### Ionisation energy and electron affinity in single layers, calculated values

Values of ionisation energy and electron affinity for 18 single layers. They were calculated in GPAW with PBE. The crystal structures come from an earlier relaxation with PBEsol.

```
crystal,ionisation energy (eV),electron affinity (eV)
BePO3,6.6,3.374
GaIn5Te6,5.4,3.829
Al6Se5S,5.9,3.863
W3MoS8,5.8,3.912
BePS3,6.0,3.928
AlIn2Se3,5.9,3.929
MoSeS,5.6,3.966
GaInS2,6.2,4.077
MoS2,5.9,4.142
Li3AlGa2S6,7.0,4.204
ScSbS3,6.0,4.297
KBiCl4,7.4,4.670
HfS3,5.9,4.823
Sc2Te2Se,5.1,4.930
Zr2TeSeS2,5.3,5.097
Zr2Hf2Se3S5,5.9,5.198
Zr2HfS6,6.3,5.323
HfSn3Se3S5,6.2,5.739
```

The electron affinity does not follow the ionisation energy in any clear way in these data. Split the table by whether the crystals contain tellurium. The 3 that do have a mean ionisation energy of 5.3 eV. The others average 6.2 eV.